### Computed values of electron affinity and minimum direct gap, films with (11-20) faces

For 6 films with (11-20) faces, we calculated the electron affinity and minimum direct gap with vdW-DF-cx, using VASP 6.6.1. The results are collected in the following table. The structures used here come from an earlier relaxation with PBE.

```
crystal            crystal structure    film  electron affinity (eV)  minimum direct gap (eV)
AlGa2Sb2As(11-20)               P3m1   8.6 Å                     4.1                      0.8
SrMgTeSe(11-20)                  R3m   8.7 Å                     2.9                      1.8
MgSnAs2(11-20)                   R3m   8.7 Å                     4.6                      0.6
LaYO3(11-20)                    P3m1   7.6 Å                     1.9                      2.7
BaGeF6(11-20)                   R-3m  11.2 Å                     3.5                      5.5
AlIn2P3(11-20)                  P3m1   8.2 Å                     4.1                      1.5
```

Looking at the electron affinity column, the values range from 1.9 eV for LaYO3(11-20) up to 4.6 eV for MgSnAs2(11-20). On the whole, a larger minimum direct gap tends to come with a smaller electron affinity. This does not hold for BaGeF6(11-20) and SrMgTeSe(11-20). The minimum direct gap of BaGeF6(11-20) is larger (5.5 eV against 1.8 eV), but its electron affinity of 3.5 eV is larger than the 2.9 eV of SrMgTeSe(11-20).